## Elastic constant C13, Young's modulus and formation energy of crystals of space group P-4m2

Here are 9 crystals of space group P-4m2 with their elastic constant C13, Young's modulus and formation energy. The values were calculated with PBE, using the unnamed plane-wave code.

```
crystal     C13 (GPa)  Young's modulus (GPa)  formation energy (eV/atom)
ZnCdO2         100.65                   74.8                       -1.18
YGaN2          107.47                   97.0                       -0.76
La2FeCoSi2      31.70                   96.5                       -0.64
CdHgS2          45.63                   44.9                       -0.40
AlInAs2         42.91                   80.1                       -0.35
Al6BiSb5        34.39                   70.0                       -0.13
Ga6BiSb5        30.41                   66.7                       -0.13
In6BiSb5        27.39                   46.7                       -0.10
InAuSb2         42.00                   18.9                        0.04
```

On the whole, the elastic constant C13 goes down as the formation energy goes up: where the formation energy is higher, the elastic constant C13 is mostly lower. An example that does not fit is InAuSb2, whose formation energy of 0.04 eV/atom is higher than the -0.13 eV/atom of Ga6BiSb5, while its elastic constant C13, at 42.00 GPa, is higher than the 30.41 GPa of Ga6BiSb5. The 4 crystals that contain antimony have a mean elastic constant C13 of 33.55 GPa, the others one of 65.67 GPa.